Below are densities of states near the Fermi level of 11 crystals that contain aluminium. We calculated them with SIESTA at the RPBE level. Mean atomic masses were not calculated. They were taken from the formulas.

```
crystal           DOS within 0.2 eV of the Fermi level (states/eV per atom)  mean atomic mass (u)
SrAl2Ge2 (P-3m1)                                                       0.11                    57
TaAl3 (I4/mmm)                                                         0.17                    65
AlCuAg2 (P3m1)                                                         0.21                    77
Al4CuPt (I422)                                                         0.39                    61
SrAl2Ga2 (P-3m1)                                                       0.40                    56
Al2Ni (P-3m1)                                                          0.40                    38
TaAl2 (Cmmm)                                                           0.46                    78
Al2W (Cmmm)                                                            0.65                    79
TaAl2 (P6/mmm)                                                         0.68                    78
TiAlMo6 (Pm-3)                                                         0.75                    81
TiAl2 (P-3m1)                                                          0.97                    34
```

Of all entries, TiAl2 has the highest density of states near the Fermi level, 0.97 states/eV per atom. SrAl2Ge2 has the lowest one, 0.11 states/eV per atom. Sorting by density of states near the Fermi level does not bring any clear order into the mean atomic mass.